Electron affinity and band gap for a set of films with (100) faces that contain arsenic

I calculated the electron affinity and band gap of 10 films with (100) faces that contain arsenic with PBE+D3(BJ) in VASP, and the results are in the table below. The relaxation of the structures was done separately, with PBEsol, before these calculations.

| crystal | crystal structure | film | electron affinity (eV) | band gap (eV) |
|---|---|---|---|---|
| Al3GaInAs5(100) | Imm2 | 8.1 Å | 4.113 | 0.920 |
| BaZnAsF(100) | P4/nmm | 8.4 Å | 2.580 | 0.995 |
| Ga3SbAs2(100) | I-4m2 | 8.2 Å | 3.974 | 0.667 |
| AlGa2SbAs2(100) | Imm2 | 8.3 Å | 4.022 | 0.728 |
| Ga2BSb2As(100) | Imm2 | 4.0 Å | 3.898 | 0.860 |
| Al2GaSb2As(100) | Imm2 | 8.5 Å | 4.089 | 0.828 |
| Ga2In3SbAs4(100) | Imm2 | 8.5 Å | 3.939 | 0.759 |
| AlIn2As3(100) | Imm2 | 6.3 Å | 4.629 | 0.402 |
| NaZnAs(100) | P4/nmm | 10.3 Å | 3.465 | 0.198 |
| Al2BSbAs2(100) | Imm2 | 7.8 Å | 4.511 | 0.703 |

AlIn2As3(100) has the largest electron affinity in the table, 4.629 eV, and BaZnAsF(100) the smallest, 2.580 eV. Comparing the band gap with the electron affinity, there is no clear relation between them for this set of crystals. The 5 crystals that contain aluminium have a mean electron affinity of 4.273 eV, the others one of 3.571 eV.